Films that contain aluminium: electron affinity, minimum direct gap and ionisation energy

This table lists electron affinity, minimum direct gap and ionisation energy for 16 films that contain aluminium. All values were calculated with HSE06@PBE in GPAW. Geometries were taken from an LDA relaxation done beforehand.

| crystal | crystal structure | film | electron affinity (eV) | minimum direct gap (eV) | ionisation energy (eV) |
|---|---|---|---|---|---|
| Al2InSb2As(100) | I-4m2 | 8.6 Å | 3.814 | 1.3 | 5.00 |
| AlGa4As5(010) | Cm | 6.0 Å | 4.640 | 1.3 | 5.45 |
| AlGaInAs3(11-20) | P3m1 | 6.1 Å | 4.599 | 1.2 | 5.47 |
| GaAlAs2(010) | Cm | 9.9 Å | 3.652 | 2.3 | 5.66 |
| AlAs(10-10) | – | 14 Å, As at the surface | 3.579 | 2.4 | 5.72 |
| Ga3AlAs4(010) | Cm | 6.0 Å | 4.263 | 1.5 | 5.73 |
| AlIn2As2P(010) | Cm | 4.1 Å | 3.385 | 2.5 | 5.76 |
| AlAgTe2(110) | I-42d | 8.8 Å | 3.707 | 2.2 | 5.81 |
| Al3As2P(100) | I-4m2 | 9.9 Å | 4.382 | 1.8 | 5.84 |
| AlGa2P3(11-20) | P3m1 | 7.7 Å | 4.008 | 2.3 | 5.95 |
| Al2Ga3P5(010) | Cm | 7.7 Å | 3.969 | 2.3 | 6.00 |
| Al3AsP2(100) | Imm2 | 7.8 Å | 4.046 | 2.4 | 6.10 |
| AlP(10-10) | wurtzite | 13.3 Å | 3.651 | 2.7 | 6.14 |
| Ga3AlN4(010) | Cm | 6.3 Å | 3.239 | 3.4 | 6.66 |
| Al2O3(0001) | R-3c | 10.8 Å | 1.282 | 6.4 | 7.67 |
| TaAlO4(100) | I-4m2 | 7.6 Å | 3.112 | 5.3 | 8.16 |

A higher ionisation energy tends to go with a larger minimum direct gap. Al3As2P(100) and AlAs(10-10) run against this tendency. The ionisation energy of Al3As2P(100) is higher, at 5.84 eV against 5.72 eV. Yet its minimum direct gap is smaller, at 1.8 eV against 2.4 eV. The ionisation energy ranges from 5.00 eV for Al2InSb2As(100) to 8.16 eV for TaAlO4(100). The 9 crystals that contain arsenic have a mean ionisation energy of 5.64 eV. The others have a mean of 6.63 eV.